**Minimum direct gaps for a set of crystals that contain phosphorus**

The table below lists the minimum direct gaps of 13 crystals that contain phosphorus, calculated with G0W0@PBEsol in VASP 6.6.1. The calculations start from structures that had been relaxed beforehand with PBEsol. The mean atomic mass follows from the formula, so it is not a calculated result.

```
crystal	structure	minimum direct gap (eV)	mean atomic mass (u)
Al2SbP	R3m	1.13	52
InBSbP	R3m	1.19	70
BaNaP	P-62m	1.52	64
AlIn3P4	P-4m2	1.71	62
AlGa3AsP3	R3m	1.71	50
CaZn2P2	P-3m1	1.76	47
Al2Ga2As3P	P-4m2	1.76	56
AlGa3P4	P-43m	2.08	45
SrCaPI	Pmm2	2.10	71
AlGa3P4	Amm2	2.13	45
AlGa3P4	P-4m2	2.13	45
AlP	wurtzite	3.33	29
BP	wurtzite	3.59	21
```

As a rule, though with some exceptions, the crystals with the higher mean atomic masses have the smaller minimum direct gaps. Not every pair follows the pattern. For SrCaPI and Al2SbP, the mean atomic masses are 71 u and 52 u, so SrCaPI has the higher mean atomic mass, yet the minimum direct gaps are 2.10 eV and 1.13 eV, and the minimum direct gap of SrCaPI is the larger one. Of all entries, Al2SbP has the smallest minimum direct gap at 1.13 eV, and BP the largest at 3.59 eV.